### Calculated Poisson's ratio and minimum optical phonon frequency of crystals that contain aluminium

The values in the table are not measured but calculated: Poisson's ratio and minimum optical phonon frequency for 14 crystals that contain aluminium, obtained with PET-OMAD-S in UPET.

| crystal | Poisson's ratio | min. optical phonon at Γ (cm⁻¹) |
|---|---|---|
| AlIn2BSb4 (Cm) | 0.30 | 26 |
| AlAuTe2 (R-3m) | 0.36 | 51 |
| Al8Cu3Ir (C222) | 0.39 | 60 |
| Zr4AlCd (P-6m2) | 0.32 | 64 |
| GaAlSb2 (R-3m) | 0.36 | 69 |
| ScAl6Cu6 (Immm) | 0.26 | 87 |
| Zr4AlGe (P-6m2) | 0.28 | 101 |
| Al3PtRh2 (Cmmm) | 0.30 | 102 |
| Al6RhIr (P-6m2) | 0.37 | 103 |
| Al3NiIrRu (P4mm) | 0.27 | 107 |
| Al5Mo (P6_322) | 0.20 | 144 |
| YAl2 (cubic Laves) | 0.20 | 147 |
| AlMo3 (Pm-3n) | 0.25 | 164 |
| TiAl (P4/mmm) | 0.26 | 268 |

Looking down the minimum optical phonon frequency column, the largest value belongs to TiAl (268 cm⁻¹) and the smallest to AlIn2BSb4 (26 cm⁻¹). If we order the crystals by Poisson's ratio, the minimum optical phonon frequency mostly falls along the list. Check Al6RhIr and AlIn2BSb4 for yourself. Al6RhIr has the higher Poisson's ratio (0.37, against 0.30 for AlIn2BSb4), yet its minimum optical phonon frequency (103 cm⁻¹) is higher than that of AlIn2BSb4 (26 cm⁻¹).